Using VASP and LAK, the electron affinity and band gap were calculated for 13 films with (10-10) faces, as listed in the table below. Each crystal structure had first been relaxed with PBE, and these calculations build on that.

\begin{tabular}{lrrrr}
\hline
crystal & crystal structure & film & electron affinity (eV) & band gap (eV) \\
\hline
InSb(10-10) & wurtzite & 16.2 Å & 4.02 & 0.66 \\
MgTe(10-10) & – & 12 Å, Te at the surface & 2.96 & 3.12 \\
GaN(10-10) & wurtzite & 11.2 Å & 3.95 & 2.00 \\
AlP(10-10) & wurtzite & 6.7 Å & 3.69 & 2.44 \\
Mg3Te2S(10-10) & – & 12 Å, S at the surface & 2.90 & 3.10 \\
SiC(10-10) & P6\_3mc & 10.7 Å, H-capped & 1.87 & 3.39 \\
LiMgP(10-10) & P-62m & 11.3 Å & 2.80 & 1.18 \\
Mg3Te2Se(10-10) & – & 12 Å, Se at the surface & 3.01 & 3.14 \\
ZnS(10-10) & wurtzite & 13.3 Å & 3.39 & 3.01 \\
Pb6SeS5(10-10) & P-3m1 & 3.7 Å & 3.45 & 1.22 \\
AlN(10-10) & wurtzite & 10.8 Å & 2.79 & 3.08 \\
Na2LiF3(10-10) & P-3m1 & 11.0 Å & 1.29 & 5.86 \\
LuF3(10-10) & P-3m1 & 13.4 Å & 2.08 & 7.44 \\
\hline
\end{tabular}

Looking at the band gap, InSb(10-10) is at the low end of the table with 0.66 eV and LuF3(10-10) at the high end with 7.44 eV. The electron affinity mostly falls as the band gap rises. It does not hold for ZnS(10-10) and LiMgP(10-10). Here the crystal with the larger band gap, ZnS(10-10) (3.01 eV against 1.18 eV), is also the one whose electron affinity is larger (3.39 eV against 2.80 eV). The same break in the trend shows up for Mg3Te2Se(10-10) and AlN(10-10). Although Mg3Te2Se(10-10) has the larger band gap of the two (3.14 eV versus 3.08 eV), its electron affinity (3.01 eV) is larger than that of AlN(10-10) (2.79 eV).